The table lists volume per atom and maximum zone-centre phonon frequency without LO shift for 10 crystals of four elements, calculated at the PBE level with VASP.

| crystal | structure | volume per atom (Å³) | max. phonon at Γ, no LO shift (cm⁻¹) |
|---|---|---|---|
| BaCa2AsP | P4mm | 36.74 | 308.2 |
| ScTaPb2O6 | Pmm2 | 14.19 | 721.1 |
| Al2InAsP2 | P3m1 | 23.48 | 409.3 |
| MgGe2TeO6 | Fm-3m | 12.14 | 809.7 |
| Al3In2As4N | Cm | 22.74 | 645.3 |
| Na2PbPN | P4/mmm | 19.82 | 426.7 |
| NaCaLaI6 | P312 | 43.51 | 150.6 |
| ZrHfSn2O6 | P4/mmm | 14.35 | 743.7 |
| CaZn2HgS4 | P3m1 | 24.35 | 345.2 |
| AlGaB2N4 | P3m1 | 8.57 | 1167.5 |

Crystals with a higher maximum zone-centre phonon frequency without LO shift mostly have a smaller volume per atom, though not without exception. Compare Al3In2As4N with Na2PbPN: the maximum zone-centre phonon frequency without LO shift is 645.3 cm⁻¹ against 426.7 cm⁻¹, while the volume per atom is 22.74 Å³ against 19.82 Å³, so the volume per atom of Al3In2As4N is larger despite its higher maximum zone-centre phonon frequency without LO shift.